The table below lists the band gap, mean nearest-neighbour distance and surface energy of 11 films that contain indium. All values were calculated with PBEsol in the unnamed code.

| crystal | crystal structure | film | band gap (eV) | mean nearest-neighbour distance (Å) | surface energy (J/m²) |
|---|---|---|---|---|---|
| La2GaIn(110) | P4/mmm | 10.7 Å | 0.000 | 3.221 | 0.887 |
| InPb4Te5(110) | I4/mmm | 9.6 Å | 0.000 | 3.102 | 0.267 |
| GaIn(110) | CsCl type | 12.5 Å | 0.000 | 3.031 | 0.504 |
| LaInCu2(110) | Heusler | 9.6 Å | 0.000 | 2.772 | 1.092 |
| In2SbAs(11-20) | R3m | 11.1 Å | 0.445 | 2.673 | 0.449 |
| In5Bi2P3(100) | I-4m2 | 8.8 Å | 0.152 | 2.611 | 0.430 |
| GaIn2Sb2As(100) | Imm2 | 8.8 Å | 0.749 | 2.582 | 0.441 |
| GaInP2(11-20) | R-3m | 5.6 Å | 0.000 | 2.535 | 0.856 |
| Ga2In3As5(11-20) | R3m | 8.4 Å | 0.977 | 2.512 | 0.527 |
| AlIn4As2P3(11-20) | R3m | 8.3 Å | 1.224 | 2.492 | 0.603 |
| Ga2InAs3(100) | Imm2 | 10.2 Å | 0.738 | 2.470 | 0.619 |

Among these crystals, the mean nearest-neighbour distance is largest for La2GaIn(110) and smallest for Ga2InAs3(100), with values of 3.221 Å and 2.470 Å respectively. There is a general tendency for the mean nearest-neighbour distance to be smaller where the band gap is larger. Not every crystal fits this picture. For In2SbAs(11-20) the band gap is 0.445 eV, which is larger than the 0.000 eV of GaInP2(11-20), but for GaInP2(11-20) the mean nearest-neighbour distance is 2.535 Å, and that of In2SbAs(11-20), 2.673 Å, is larger. The same kind of deviation appears for Ga2In3As5(11-20) and Ga2InAs3(100). The band gap is larger for Ga2In3As5(11-20) (0.977 eV) than for Ga2InAs3(100) (0.738 eV), and yet Ga2In3As5(11-20) has the larger mean nearest-neighbour distance, 2.512 Å compared with 2.470 Å.